Take 7 crystals that contain tellurium. Their mean nearest-neighbour distance and effective electron mass were worked out with HSE06 in the unnamed plane-wave code, and that is what the table shows.

| crystal | mean nearest-neighbour distance (Å) | electron mass (mₑ) |
|---|---|---|
| In4Cu4TeSe3S4 (P1) | 2.41 | 0.110 |
| ZnTe (R3m) | 2.66 | 0.116 |
| Pb2TeSe (P4/mmm) | 3.18 | 0.148 |
| Al3AgAs2Te2 (P-4m2) | 2.56 | 0.377 |
| TeSeO6 (R-3) | 1.79 | 0.549 |
| Cu2HgSiTeSeS2 (Cm) | 2.32 | 0.169 |
| Na3VTe4 (P-43m) | 2.73 | 2.802 |

Of all the crystals here, the mean nearest-neighbour distance is largest for Pb2TeSe (3.18 Å) and smallest for TeSeO6 (1.79 Å). In this table the mean nearest-neighbour distance and the effective electron mass don't show any clear relation to each other.